## Point defects in crystals that contain oxygen: maximum gap near the Fermi level, change in volume per atom and maximum atomic spin moment

For 14 point defects in crystals that contain oxygen, the maximum gap near the Fermi level, change in volume per atom and maximum atomic spin moment below were calculated with r2SCAN in the unnamed code.

```
crystal    crystal structure                      defect  max. gap near the Fermi level (eV)  change in volume (%)  max. spin moment of an atom (μB)
BiFeO3                   R3c  Ta-doped, cell of 40 atoms                                1.52                -0.509                              3.87
Zr2HfTiO8                 P2   N-doped, cell of 48 atoms                                1.57                 0.451                              0.62
ZrO2                  Pca2_1  Sb-doped, cell of 48 atoms                                2.01                 0.634                              0.19
GeO2                    Pbcn   B-doped, cell of 24 atoms                                2.04                -0.730                              0.55
Ti3Pb2O8                C2/m  Ga-doped, cell of 26 atoms                                2.09                -0.733                              0.35
Ag2SO3                P2_1/c  Sb-doped, cell of 48 atoms                                2.25                 1.327                              0.17
Si3GeO8                 P2/m  Bi-doped, cell of 48 atoms                                2.32                 5.090                              0.15
HfO2                P4_2/nmc                    12.5% Co                                2.56                -1.920                              3.18
YAlO3                    R32                     16.7% N                                2.57                 2.327                              0.59
MgSnO3                   R-3  Li-doped, cell of 40 atoms                                3.51                 0.349                              0.14
LaYO3                    R32  Ba-doped, cell of 30 atoms                                4.38                 2.788                              0.14
LuScAl2O6              P-3m1   F-doped, cell of 30 atoms                                4.54                 1.121                              0.17
MgBe3O4                I-42m  Ga-doped, cell of 64 atoms                                5.17                 0.802                              0.14
CO2                   P3_121   B-doped, cell of 54 atoms                                6.97                 1.160                              0.09
```

Maximum atomic spin moment and maximum gap near the Fermi level mostly move in opposite directions here. One exception: HfO2 with 12.5% Co has a larger maximum atomic spin moment than Sb-doped ZrO2 (3.18 μB against 0.19 μB), while its maximum gap near the Fermi level is larger (2.56 eV against 2.01 eV).

YAlO3 with 16.7% N and Sb-doped Ag2SO3 also deviate. The maximum atomic spin moment of YAlO3 with 16.7% N is larger (0.59 μB against 0.17 μB), but its maximum gap near the Fermi level, 2.57 eV, is larger than the 2.25 eV of Sb-doped Ag2SO3. The largest maximum gap near the Fermi level belongs to B-doped CO2, the smallest to Ta-doped BiFeO3.